## Computed density of states near the Fermi level and work function for a set of films that contain nickel

The following values of density of states near the Fermi level and work function for 14 films that contain nickel are calculated, not measured. The calculations used LDA as implemented in CP2K. Structural relaxation was carried out separately, with PBEsol, before these values were calculated.

| crystal | crystal structure | film | DOS within 0.2 eV of the Fermi level (states/eV per atom) | work function (eV) |
|---|---|---|---|---|
| TiNiSi(010) | Pnma | 5.4 Å | 1.317 | 4.6 |
| MgNi4S6(0001) | R-3 | 10.7 Å | 0.744 | 5.2 |
| AlNi(11-20) | P3m1 | 8.2 Å | 0.733 | 4.4 |
| Al6CoNiCu2(11-20) | P3m1 | 4.0 Å | 0.698 | 4.6 |
| ZnNiSn2(10-10) | P-3m1 | 3.6 Å | 0.680 | 4.5 |
| Al2CoNi(110) | P4/mmm | 6.0 Å | 0.679 | 4.9 |
| CdCoNiGe(110) | P4mm | 8.0 Å | 0.674 | 4.7 |
| Ni2P(10-10) | P-62m | 10.1 Å | 0.561 | 5.1 |
| NiAs(010) | Cmc2_1 | 10.8 Å | 0.537 | 5.0 |
| TiNiS2(010) | Imm2 | 16.9 Å | 0.509 | 4.9 |
| Co2NiSi6(11-20) | P-3m1 | 3.8 Å | 0.506 | 4.9 |
| Al6Ni(11-20) | R-3m | 5.6 Å | 0.399 | 4.3 |
| NiSi(010) | Pmmn | 13.1 Å | 0.318 | 5.0 |
| CoNi2Si6(10-10) | P-3m1 | 13.0 Å | 0.307 | 4.9 |

- The density of states near the Fermi level shows no obvious dependence on the work function across the table.
- Of the crystals listed, MgNi4S6(0001) has the largest work function (5.2 eV) and Al6Ni(11-20) the smallest (4.3 eV).
- Among the 4 crystals that contain aluminium, the work function averages 4.5 eV. Among the remaining crystals it averages 4.9 eV.